Using UPET with PET-OMat-S, the elastic constant C44, shear modulus and density were computed for 13 crystals of two elements. The table below summarises the results.

| crystal | structure | C44 (GPa) | shear modulus (GPa) | density (g/cm³) |
|---|---|---|---|---|
| CuRu3 | P-6m2 | 95.2 | 122 | 11.26 |
| VRu | CsCl type | 92.7 | 69 | 9.30 |
| Co2As | P4/nmm | 18.5 | 45 | 8.65 |
| Nb2Cu3 | P4/nmm | 78.5 | 39 | 8.64 |
| RbBi2 | cubic Laves | 14.0 | 13 | 7.33 |
| AgSe3 | Im-3m | 9.7 | 16 | 6.67 |
| SnC | R-3m | 37.0 | 60 | 6.38 |
| Ti3Ag | Cu3Au type | 28.9 | 25 | 6.08 |
| Ge3C5 | P-43m | 216.2 | 185 | 5.57 |
| ZrC | zinc blende | 55.0 | 41 | 5.19 |
| Al2Co | P-3m1 | 47.5 | 51 | 4.58 |
| Al7Ag | R-3m | 27.9 | 27 | 3.72 |
| Si9Pb | R3m | 39.9 | 45 | 3.46 |

- A higher shear modulus was usually found in the crystals whose elastic constant C44 was higher.
- One exception was Nb2Cu3, whose elastic constant C44 of 78.5 GPa was higher than the 37.0 GPa of SnC, while its shear modulus, 39 GPa, was lower than that of SnC, 60 GPa.
- A further exception was Ti3Ag: its elastic constant C44 of 28.9 GPa was higher than that of Co2As (18.5 GPa), yet its shear modulus (25 GPa) was lower than the 45 GPa found for Co2As.